## Films that contain sulfur: surface energy, band gap and electron affinity

For 10 films that contain sulfur, the surface energy, band gap and electron affinity were computed at the PBE level with VASP. The results are collected in the table.

\begin{tabular}{lrrrrr}
\hline
crystal & crystal structure & film & surface energy (J/m²) & band gap (eV) & electron affinity (eV) \\
\hline
SnPb2SeS2(010) & Cm & 8.5 Å & 0.193 & 1.104 & 3.362 \\
CdPbSeS(10-10) & P6\_3mc & 3.6 Å & 0.221 & 1.415 & 3.695 \\
Li4SiGeS6(010) & Cm & 5.9 Å & 0.237 & 2.418 & 3.340 \\
Pb3Se2S(001) & Immm & 13.0 Å & 0.273 & 0.978 & 3.733 \\
Pb5Se3S2(110) & C2/m & 12.3 Å & 0.315 & 0.903 & 3.844 \\
Zn2CdSeS2(100) & Imm2 & 6.0 Å & 0.361 & 1.876 & 3.917 \\
NaSbSeS(11-20) & R3m & 6.1 Å & 0.398 & 0.730 & 4.002 \\
SnPb4Se3S2(11-20) & R-3m & 6.5 Å & 0.456 & 0.161 & 3.928 \\
La4S5O(010) & Cm & 4.3 Å & 0.529 & 2.409 & 2.763 \\
SrS(110) & rock salt & 6.4 Å & 0.880 & 1.336 & 2.416 \\
\hline
\end{tabular}

- Crystals with a larger electron affinity tend to have a smaller band gap.
- Against this trend, the band gap of Zn2CdSeS2(100) (1.876 eV) is larger than that of SnPb2SeS2(010) (1.104 eV), even though the electron affinity of Zn2CdSeS2(100) (3.917 eV) is larger than that of SnPb2SeS2(010) (3.362 eV).
- For Li4SiGeS6(010) relative to SrS(110), too, the tendency is not observed. With 3.340 eV against 2.416 eV, the electron affinity of Li4SiGeS6(010) is larger, whereas its band gap of 2.418 eV is larger than the value of 1.336 eV found for SrS(110).
- Averaged over the 7 crystals that contain selenium, the electron affinity is 3.783 eV. For the other crystals the average is 2.840 eV.